For 18 films that contain gallium, the ionisation energy and electron affinity were calculated at the PBEsol level in VASP. The results are tabulated below.

```
crystal,crystal structure,film,ionisation energy (eV),electron affinity (eV)
BaGa2As2(010),P2_1/c,14.8 Å,3.538,2.694
GaInP2(11-20),R3m,6.0 Å,5.301,4.859
Ga3As2P(11-20),P3m1,7.9 Å,5.084,4.116
ScGaN2(11-20),P3m1,6.7 Å,4.490,2.481
AlGaBP3(010),Imm2,7.2 Å,5.003,4.885
Ga2InAs2P(11-20),P3m1,4.0 Å,5.337,3.687
Al3Ga2As3P2(010),Cm,5.9 Å,5.378,5.105
Al2GaInN4(100),I-4,11.4 Å,4.781,4.435
AlGaInP3(010),Cm,3.9 Å,5.665,3.765
Ga2In2SbAs3(010),Cm,6.3 Å,4.857,4.683
Ga3AsPN(010),Cm,3.7 Å,5.598,3.633
Al4GaP5(100),I-4,8.6 Å,5.553,4.913
Li2Ga2TeS3(11-20),–,"8 Å, Te at the surface",5.783,4.114
GaAlN2(100),P-4m2,11.0 Å,5.679,3.702
Sc2AlGa3N6(10-10),P31m,4.9 Å,4.286,2.794
GaCuSe2(110),I-42d,9.8 Å,5.178,4.119
Ga2CuAgO4(11-20),P-6m2,7.5 Å,4.763,4.334
Ga2InSbP2(100),I-4m2,4.1 Å,4.765,3.985
```

The data showed no consistent trend between the electron affinity and the ionisation energy. Of all entries, Al3Ga2As3P2(010) had the largest electron affinity (5.105 eV) and ScGaN2(11-20) the smallest (2.481 eV).